## Mean nearest-neighbour distance, estimated Vickers hardness and elastic constant C33 for a set of crystals that contain aluminium

For 7 crystals that contain aluminium, the mean nearest-neighbour distance, estimated Vickers hardness and elastic constant C33 below were computed with PBEsol using GPAW.

```json
[
  {"crystal": "Al2PN", "structure": "R3m", "mean nearest-neighbour distance (Å)": 2.0320, "estimated Vickers hardness (GPa)": 6.52, "C33 (GPa)": 250.85},
  {"crystal": "AlInP2", "structure": "P-4m2", "mean nearest-neighbour distance (Å)": 2.4205, "estimated Vickers hardness (GPa)": 5.76, "C33 (GPa)": 107.83},
  {"crystal": "AlIn2AsP2", "structure": "P3m1", "mean nearest-neighbour distance (Å)": 2.4726, "estimated Vickers hardness (GPa)": 5.14, "C33 (GPa)": 132.15},
  {"crystal": "Al2SbAs", "structure": "P-4m2", "mean nearest-neighbour distance (Å)": 2.5329, "estimated Vickers hardness (GPa)": 5.05, "C33 (GPa)": 92.16},
  {"crystal": "Al2SbAs", "structure": "P3m1", "mean nearest-neighbour distance (Å)": 2.5193, "estimated Vickers hardness (GPa)": 4.85, "C33 (GPa)": 127.05},
  {"crystal": "Al3Sb2As", "structure": "P3m1", "mean nearest-neighbour distance (Å)": 2.5614, "estimated Vickers hardness (GPa)": 4.75, "C33 (GPa)": 114.52},
  {"crystal": "AlSb", "structure": "wurtzite", "mean nearest-neighbour distance (Å)": 2.6609, "estimated Vickers hardness (GPa)": 4.28, "C33 (GPa)": 110.88}
]
```

At the extremes of mean nearest-neighbour distance stand AlSb with 2.6609 Å and Al2PN with 2.0320 Å. In most pairs of crystals, the one with the larger mean nearest-neighbour distance has the lower estimated Vickers hardness. The trend fails for Al2SbAs (P-4m2) against Al2SbAs (P3m1). With the larger mean nearest-neighbour distance (2.5329 Å against 2.5193 Å), Al2SbAs (P-4m2) has the higher estimated Vickers hardness (5.05 GPa against 4.85 GPa).